Calculated effective hole mass, formation energy and mean nearest-neighbour distance for crystals of space group Pmm2 that contain tellurium

I ran r2SCAN calculations in VASP 6.6.1 for 16 crystals of space group Pmm2 that contain tellurium, and the table collects the resulting effective hole mass, formation energy and mean nearest-neighbour distance. Unlike the other values, the mean atomic mass comes straight from the chemical formula.

| crystal | hole mass (mₑ) | formation energy (eV/atom) | mean nearest-neighbour distance (Å) | mean atomic mass (u) |
|---|---|---|---|---|
| AlGaTeS2 | 1.9 | -0.87 | 2.344 | 57.69 |
| Zn4Te2SeS | 0.3 | -0.69 | 2.463 | 78.47 |
| Mg2Zn2Te3S | 0.5 | -0.89 | 2.549 | 74.28 |
| RbYTeO | 0.4 | -2.01 | 2.560 | 79.49 |
| Zn8Te7Se | 0.3 | -0.59 | 2.597 | 93.45 |
| Al5Sb3Te3 | 0.7 | -0.38 | 2.631 | 80.27 |
| Mg2Cd2Te3S | 0.6 | -0.89 | 2.651 | 86.04 |
| Mg2Hg2Te3S | 0.3 | -0.67 | 2.655 | 108.08 |
| MgCdTeSe | 0.4 | -0.94 | 2.667 | 85.82 |
| Mg3Zn5Te8 | 0.3 | -0.73 | 2.681 | 88.79 |
| Cd8Te6SeS | 0.2 | -0.60 | 2.720 | 110.99 |
| ZnCdHg2Te4 | 0.1 | -0.37 | 2.746 | 136.17 |
| Mg2ZnCdHg2Te6 | 0.2 | -0.59 | 2.778 | 116.10 |
| Cd8Te7Se | 0.2 | -0.58 | 2.794 | 116.97 |
| MgCdHg2Te4 | 0.2 | -0.49 | 2.819 | 131.04 |
| Pb4Te2SeS | 0.1 | -0.57 | 3.067 | 149.38 |

- The mean nearest-neighbour distance and the mean atomic mass largely move in step: the larger the one, the higher the other, as a rule.
- The tendency does not hold for MgCdTeSe compared with Zn8Te7Se. Although the mean nearest-neighbour distance of MgCdTeSe is larger (2.667 Å against 2.597 Å), its mean atomic mass, 85.82 u, is lower than the 93.45 u of Zn8Te7Se.
- In the series Mg2Zn2Te3S 2.549 Å, Mg2Cd2Te3S 2.651 Å, Mg2Hg2Te3S 2.655 Å, one element is replaced by its heavier neighbour in the same group each time, and the mean nearest-neighbour distance goes up each time.
- The mean nearest-neighbour distances range from 2.344 Å for AlGaTeS2 up to 3.067 Å for Pb4Te2SeS.